**Calculated minimum direct gap and lattice parameter a of crystals of space group I-4m2 that contain arsenic**

For 9 crystals of space group I-4m2 that contain arsenic, the minimum direct gap and lattice parameter a were calculated with PBE+D3(BJ) in CP2K. The results are given in the following table. The mean atomic mass listed in the table is obtained from the formula and not from the calculations.

\begin{tabular}{lrrr}
\hline
crystal & mean atomic mass (u) & minimum direct gap (eV) & a (Å) \\
\hline
Al3As2P & 43.6 & 1.9 & 3.9645 \\
Al2GaAsP2 & 43.4 & 1.7 & 3.9091 \\
Al2GaAs3 & 58.1 & 1.3 & 4.0188 \\
Al5SbAs4 & 55.6 & 1.2 & 4.0851 \\
Al5Sb3As2 & 65.0 & 0.9 & 4.2251 \\
GaIn2AsP2 & 72.7 & 0.3 & 4.1122 \\
Al3As2N & 40.8 & 0.3 & 3.7382 \\
AlIn2As3 & 80.2 & 0.2 & 4.2260 \\
Ga2InB2As5 & 65.0 & 0.2 & 3.7683 \\
\hline
\end{tabular}

In general, crystals with a larger lattice parameter a also have a higher mean atomic mass, although the relation is not strict. This does not hold for Al5SbAs4 and Ga2InB2As5. The lattice parameter a is 4.0851 Å for Al5SbAs4 and 3.7683 Å for Ga2InB2As5, whereas the mean atomic mass is 55.6 u for Al5SbAs4 and 65.0 u for Ga2InB2As5, so that the mean atomic mass of Al5SbAs4 is lower. The lattice parameter a ranges from 3.7382 Å for Al3As2N to 4.2260 Å for AlIn2As3.